Each row of the table is one of 7 crystals of two elements, with its mean nearest-neighbour distance and elastic constant C13 as obtained from MACE-MPA-0 calculations in MACE 0.3.16.

| crystal | structure | mean nearest-neighbour distance (Å) | C13 (GPa) |
|---|---|---|---|
| NbAg | P4/mmm | 2.793 | 111.20 |
| Ta2C | P-31m | 2.186 | 216.11 |
| V2N | rutile | 1.962 | 191.77 |
| NbPt | NiAs type | 2.695 | 106.44 |
| Cd7Sn | P4/mmm | 3.180 | 32.50 |
| Si11Pb | P3m1 | 2.391 | 47.85 |
| TiAl | NiAs type | 2.837 | 80.01 |

Across most of the table, the crystals with a higher elastic constant C13 are the ones with a smaller mean nearest-neighbour distance. Si11Pb and NbAg are one counterexample. The elastic constant C13 of NbAg (111.20 GPa) is higher than that of Si11Pb (47.85 GPa), but the mean nearest-neighbour distance of NbAg (2.793 Å) is larger than that of Si11Pb (2.391 Å).